### Mean nearest-neighbour distance and formation energy for a set of crystals that contain chlorine

The mean nearest-neighbour distance and formation energy given here for 15 crystals that contain chlorine are calculated values (PBEsol+D3(BJ), GPAW).

| crystal | mean nearest-neighbour distance (Å) | formation energy (eV/atom) |
|---|---|---|
| CuCl2 (fluorite) | 2.590 | −0.1623 |
| Mg2PCl (R3m) | 2.442 | −0.8300 |
| LiICl2 (R-3m) | 2.349 | −0.9616 |
| NaICl2 (R-3m) | 2.692 | −1.0977 |
| Al2Se2BrCl (Pmm2) | 2.447 | −1.1074 |
| NaInCl4 (R-3m) | 2.621 | −1.3455 |
| Li6NCl3 (P-3m1) | 2.229 | −1.3858 |
| CsICl2 (R-3m) | 2.773 | −1.4539 |
| SrCaAsCl (Pmmm) | 2.860 | −1.7036 |
| CsBa2PCl2 (P-6m2) | 3.223 | −1.8016 |
| Na2BrCl (R-3m) | 2.802 | −1.8925 |
| K4IBrCl2 (P2/m) | 3.118 | −2.0084 |
| K2BrCl (R-3m) | 3.101 | −2.0685 |
| Cs2BrCl (R-3m) | 3.433 | −2.1013 |
| CsCl (rock salt) | 3.388 | −2.1525 |

Cs2BrCl has the largest mean nearest-neighbour distance of all entries, 3.433 Å, while Li6NCl3 has the smallest mean nearest-neighbour distance, 2.229 Å. A higher formation energy is mostly accompanied by a smaller mean nearest-neighbour distance in this table. Compared with Li6NCl3, CuCl2 has a higher formation energy (−0.1623 eV/atom against −1.3858 eV/atom) and nevertheless a larger mean nearest-neighbour distance (2.590 Å against 2.229 Å).